### Log entry, crystals that contain chlorine: density of states near the Fermi level and mean nearest-neighbour distance

Below are calculated density of states near the Fermi level and mean nearest-neighbour distance for 9 crystals that contain chlorine. The method throughout is rev-vdW-DF2, and the code is CP2K 2026.2.

```
crystal	structure	DOS within 0.2 eV of the Fermi level (states/eV per atom)	mean nearest-neighbour distance (Å)
Ru2BrCl5	Amm2	0.741	2.3850
K2PbClF6	Fm-3m	0.907	2.4238
NbAlAs2Cl2	P2/m	0.500	2.5562
TaAsCl	R3m	0.557	2.5899
ScTaSb2Cl2	P2/m	0.438	2.6441
NbAlBi2Cl2	P2/m	0.687	2.7041
K2ScTlCl6	P4/mmm	0.163	2.7791
Rb2ScTlCl6	P4/mmm	0.173	2.8007
Rb2GaTlCl6	P4/mmm	0.191	2.8047
```

Of all the entries, K2PbClF6 has the highest density of states near the Fermi level, at 0.907 states/eV per atom, and K2ScTlCl6 has the lowest, at 0.163 states/eV per atom. Where the density of states near the Fermi level is higher, the mean nearest-neighbour distance is usually smaller. An exception to watch for is NbAlBi2Cl2. Its density of states near the Fermi level of 0.687 states/eV per atom is above the 0.500 states/eV per atom of NbAlAs2Cl2, and still its mean nearest-neighbour distance (2.7041 Å) is larger than that of NbAlAs2Cl2 (2.5562 Å). Averaged over the 3 crystals that contain thallium, the density of states near the Fermi level is 0.176 states/eV per atom, compared with 0.638 states/eV per atom for the remaining ones.